The defect formation energy and gap between filled and empty levels of point defects in crystals that contain selenium

The table below collects the defect formation energy and gap between filled and empty levels of 11 point defects in crystals that contain selenium, all of which were calculated with r2SCAN+D4 in the unnamed plane-wave code.

| crystal | crystal structure | defect | defect formation energy (eV) | gap between filled and empty levels (eV) |
|---|---|---|---|---|
| ZnCd5Se3S3 | P3m1 | Li interstitial, cell of 49 atoms | -0.15 | 0.00 |
| InCuSe2 | P-4m2 | O interstitial, cell of 33 atoms | -0.07 | 0.10 |
| In4TeSe2S | P3m1 | Se-on-S antisite (site 1 of 2), cell of 48 atoms | 0.09 | 0.65 |
| Zn3Hg2SeS4 | R3m | Se-on-S antisite (next to 1 Hg and 3 Zn), cell of 30 atoms | 0.21 | 0.72 |
| GaIn3TeSe3 | P3m1 | Se interstitial, cell of 33 atoms | 1.59 | 0.79 |
| Cd5SeS4 | R3m | S interstitial, cell of 31 atoms | 1.37 | 0.94 |
| Zn3CdTe2SeS | Cm | Se-on-Te antisite, cell of 32 atoms | -0.59 | 1.22 |
| Cd2SeS | I-42d | Se-on-S antisite, cell of 40 atoms | 0.24 | 1.28 |
| Zn3Cd2SeS4 | R3m | Se interstitial, cell of 41 atoms | 1.99 | 1.36 |
| Zn2Cd2SeS3 | P3m1 | Se vacancy (next to 4 Cd), cell of 47 atoms | 2.13 | 1.58 |
| MgCdSe2 | R3m | Se vacancy (next to 3 Cd and 1 Mg), cell of 27 atoms | 3.12 | 2.15 |

The highest defect formation energy in the table is found for the Se vacancy in MgCdSe2, namely 3.12 eV, and the lowest for the Se-on-Te antisite in Zn3CdTe2SeS, namely -0.59 eV. Looking across the table, the defect formation energy is mostly higher where the gap between filled and empty levels is larger, even if this does not hold for every pair of crystals. The comparison between the Se-on-Te antisite in Zn3CdTe2SeS and the Se-on-S antisite in In4TeSe2S does not fit this picture. The gap between filled and empty levels of the Se-on-Te antisite in Zn3CdTe2SeS is 1.22 eV, larger than the 0.65 eV of the Se-on-S antisite in In4TeSe2S, but the defect formation energy of the Se-on-Te antisite in Zn3CdTe2SeS is lower, at -0.59 eV compared with 0.09 eV. All defects are treated as neutral, with their energies given for the exchange of atoms with the pure elements.